**Calculated formation energies for crystals that contain gallium**

This table gathers calculated formation energies for 13 crystals that contain gallium. The calculations were done in VASP with PBE+D3(BJ). Note for the mean atomic mass: it comes from the formula alone, not from the calculations. It is worth keeping in mind that such calculations cannot tell us whether each of these crystals can be made, and a few exist only on paper.

| crystal | mean atomic mass (u) | formation energy (eV/atom) |
|---|---|---|
| GaTlTe2 (P-6m2) | 132 | −0.134 |
| GaAuTe2 (P4/nmm) | 130 | −0.152 |
| AlGaTl2Te2Se2 (R3m) | 115 | −0.211 |
| Ga2Tl2TeSe3 (R3m) | 114 | −0.245 |
| Ga2Te2Se (C2/m) | 95 | −0.195 |
| TaGaSe4 (P2/m) | 94 | −0.536 |
| Ga4Te3Se3 (P2/m) | 90 | −0.290 |
| AlGaIn2TeSe3 (Cm) | 86 | −0.456 |
| Ga4TeSe3 (P3m1) | 80 | −0.474 |
| Ga4TeSe2S (P3m1) | 75 | −0.499 |
| Ga3Se2S (Cm) | 67 | −0.608 |
| GaIn2S4 (P3m1) | 61 | −0.578 |
| Ca3Ga2Cl2O5 (I4/mmm) | 34 | −2.460 |

The highest formation energy belongs to GaTlTe2 (−0.134 eV/atom). The lowest formation energy belongs to Ca3Ga2Cl2O5 (−2.460 eV/atom). As a rule of thumb for this table, the mean atomic mass is higher in crystals whose formation energy is higher. AlGaIn2TeSe3 and TaGaSe4 go against this. Although AlGaIn2TeSe3 has the higher formation energy of the two, −0.456 eV/atom against −0.536 eV/atom, its mean atomic mass is lower, 86 u against 94 u. Averaged over the 9 crystals that contain tellurium, the formation energy is −0.295 eV/atom. For the rest it is −1.046 eV/atom.